### Minimum optical phonon frequency and elastic constant C44 of crystals that contain silver

The table lists the minimum optical phonon frequency and elastic constant C44 of 19 crystals that contain silver. All values were calculated with PBEsol in VASP.

| crystal | structure | min. optical phonon at Γ (cm⁻¹) | C44 (GPa) |
|---|---|---|---|
| MgCdAg2 | Heusler | 93.7 | 58 |
| ZnAgPt2 | P4/mmm | 95.7 | 81 |
| TiAlAg | P3m1 | 54.4 | 30 |
| Li2AgSn | F-43m | 127.4 | 50 |
| AgAu | P4/mmm | 101.1 | 48 |
| InCuAg2 | P4/mmm | 80.0 | 43 |
| Ca2AgSb | Heusler | 64.3 | 28 |
| YAg2 | I4/mmm | 108.9 | 37 |
| AlCoAg | I4mm | 139.4 | 87 |
| NaLiAg2Se2 | P4mm | 42.4 | 9 |
| CuAg | P3m1 | 56.5 | 34 |
| Al3Ag | I4/mmm | 108.3 | 16 |
| ScGaAg2S4 | I-42m | 43.2 | 14 |
| NiAgIr2 | P4/mmm | 111.3 | 120 |
| Cu3Ag3Sn2 | P-6m2 | 56.3 | 44 |
| Ag2Sn | antifluorite | 94.3 | 4 |
| AgInTe2 | I-42d | 30.6 | 20 |
| ScGaAg2 | Heusler | 102.8 | 55 |
| TiAg4S4 | I-42m | 16.6 | 6 |

Where the minimum optical phonon frequency is higher, the elastic constant C44 is usually higher too. The tendency does not hold for Al3Ag and Cu3Ag3Sn2. Although the minimum optical phonon frequency of Al3Ag is higher (108.3 cm⁻¹ against 56.3 cm⁻¹), its elastic constant C44 is lower (16 GPa against 44 GPa). At 139.4 cm⁻¹, the minimum optical phonon frequency of AlCoAg is the highest in the set. The minimum optical phonon frequency of TiAg4S4 is the lowest, at 16.6 cm⁻¹.